**Calculated maximum atomic spin moment and mean nearest-neighbour distance of crystals that contain selenium**

In this section we turn to 9 crystals that contain selenium, whose maximum atomic spin moment and mean nearest-neighbour distance were calculated with PBEsol using VASP 6.6.1 and are set out in the table below. Of the quantities in the table, only the mean atomic mass is not a calculated result, being given by the formula of each crystal.

| crystal | structure | max. spin moment of an atom (μB) | mean nearest-neighbour distance (Å) | mean atomic mass (u) |
|---|---|---|---|---|
| Cu2SeSO8 | Amm2 | 0.6 | 1.6370 | 31 |
| Li2Cr3SeO8 | R-3m | 2.6 | 1.9653 | 27 |
| NbFeSe2O2 | Cmmm | 3.0 | 2.1589 | 56 |
| Co3Sn2Se2 | R-3m | 0.3 | 2.3830 | 82 |
| Mn2ZnSe4 | spinel | 3.5 | 2.4555 | 70 |
| CrAgSe2 | R3m | 2.9 | 2.5061 | 79 |
| Mn3HgTe2SeS | P3m1 | 4.3 | 2.5420 | 91 |
| MnHgTeSe | P3m1 | 4.3 | 2.6252 | 116 |
| CaMnSeS | R3m | 4.3 | 2.6805 | 52 |

Comparing the maximum atomic spin moment with the mean nearest-neighbour distance, one finds that the two mostly rise together, a larger maximum atomic spin moment going with a larger mean nearest-neighbour distance in most of the table. The tendency does not hold everywhere. Compared with Co3Sn2Se2, Li2Cr3SeO8 has the larger maximum atomic spin moment (2.6 μB against 0.3 μB) but a mean nearest-neighbour distance that is smaller, 1.9653 Å against 2.3830 Å. Among these crystals the mean nearest-neighbour distance is largest for CaMnSeS, at 2.6805 Å, and smallest for Cu2SeSO8, at 1.6370 Å.